Density, band gap and volume per atom for crystals that contain phosphorus

SIESTA was used with vdW-DF-C09 to calculate the density, band gap and volume per atom of the 8 crystals that contain phosphorus tabulated below. The mean atomic mass is not a calculated result. It follows directly from the chemical formula.

```
crystal	structure	density (g/cm³)	band gap (eV)	mean atomic mass (u)	volume per atom (Å³)
Al2AsP	P-4m2	3.00	1.21	40	22.155
Al3Ga3P2N4	Cm	4.11	0.00	34	13.749
Ni3Pt3P2	P-4m2	13.32	0.00	103	12.825
In4BP5	Cm	4.62	0.24	62	22.473
BP	P6_3/mmc	2.19	0.00	21	15.839
Nb2AsP	Imm2	7.29	0.00	73	16.607
NbPCl	P-6m2	4.73	0.00	53	18.628
Al3BP4	P-43m	2.43	1.00	27	18.410
```

Of the crystals listed, Ni3Pt3P2 has the smallest volume per atom (12.825 Å³) and In4BP5 the largest (22.473 Å³). In most cases, the entries with a larger band gap are also those with a larger volume per atom. The trend does not hold for Al2AsP and In4BP5. Although Al2AsP has the larger band gap of the two (1.21 eV versus 0.24 eV), its volume per atom of 22.155 Å³ is smaller than that of In4BP5 (22.473 Å³).